Calculated here with PBEsol in VASP 6.6.1: maximum atomic spin moment and density of states near the Fermi level of 12 point defects in crystals that contain ruthenium, one row per crystal.

<table>
<tr><th>crystal</th><th>crystal structure</th><th>defect</th><th>max. spin moment of an atom (μB)</th><th>DOS within 0.4 eV of the Fermi level (states/eV per atom)</th></tr>
<tr><td>Co3IrRu</td><td>Cm</td><td>14.3% Cu</td><td>1.3</td><td>1.5</td></tr>
<tr><td>CoRu</td><td>P3m1</td><td>6.25% Ni</td><td>1.4</td><td>1.2</td></tr>
<tr><td>Fe7Ru</td><td>Im-3m</td><td>Ru vacancy, cell of 31 atoms</td><td>2.5</td><td>1.0</td></tr>
<tr><td>IrRu</td><td>WC type</td><td>8.33% Fe</td><td>2.3</td><td>0.9</td></tr>
<tr><td>RhRu7</td><td>P-6m2</td><td>3.57% Mn</td><td>1.5</td><td>0.9</td></tr>
<tr><td>Ru</td><td>hcp</td><td>Fe-doped, cell of 36 atoms</td><td>1.2</td><td>0.8</td></tr>
<tr><td>ZnRu2Si</td><td>P4/mmm</td><td>6.25% Fe</td><td>2.2</td><td>0.7</td></tr>
<tr><td>FeRu2Sn</td><td>Heusler</td><td>Sn-on-Ru antisite, cell of 32 atoms</td><td>3.1</td><td>0.7</td></tr>
<tr><td>Mn2PtRuP2</td><td>Pmn2_1</td><td>25% Co</td><td>3.0</td><td>0.5</td></tr>
<tr><td>Al4CoNiRu2</td><td>R-3m</td><td>Ni-on-Al antisite (14-fold site), cell of 32 atoms</td><td>0.5</td><td>0.4</td></tr>
<tr><td>Al5Ni2Ru3</td><td>P2/m</td><td>11.1% Mn</td><td>2.6</td><td>0.3</td></tr>
<tr><td>Ba2TiRuO6</td><td>P4/mmm</td><td>16.7% H</td><td>0.3</td><td>0.3</td></tr>
</table>

For this set, maximum atomic spin moment shows no obvious dependence on density of states near the Fermi level. Averaged over the 3 crystals that contain cobalt, the density of states near the Fermi level is 1.0 states/eV per atom. The remaining crystals average 0.7 states/eV per atom.